### Change in volume per atom and distance to the site's neighbours of point defects in crystals that contain selenium

What we had here were 6 point defects in crystals that contain selenium, and for each of them we calculated the change in volume per atom and distance to the site's neighbours with r2SCAN+D3(BJ), using VASP 6.6.1.

| crystal | crystal structure | defect | change in volume (%) | mean distance to neighbours (Å) |
|---|---|---|---|---|
| TaSe2 | R3m | 25% P | −3.619 | 2.447 |
| In2SeS | P3m1 | 25% Bi | 1.871 | 2.971 |
| ZrSnSe3S | P3m1 | Sb-doped, cell of 24 atoms | 0.360 | 2.741 |
| Zr2Sn2SeS7 | P3m1 | In-doped, cell of 36 atoms | −0.213 | 2.619 |
| TaSnSe2S2 | Pm | Cl-doped, cell of 24 atoms | 0.194 | 2.757 |
| MoSeS | P-3m1 | Sb-doped, cell of 36 atoms | 1.300 | 2.749 |

We saw distance to the site's neighbours follow change in volume per atom in the main, so that a larger change in volume per atom usually went with a larger distance to the site's neighbours. One exception was Sb-doped ZrSnSe3S against Cl-doped TaSnSe2S2. Sb-doped ZrSnSe3S had the larger change in volume per atom (0.360 % against 0.194 %), yet its distance to the site's neighbours was smaller, 2.741 Å against 2.757 Å. For change in volume per atom, the range ran from −3.619 % for TaSe2 with 25% P up to 1.871 % for In2SeS with 25% Bi.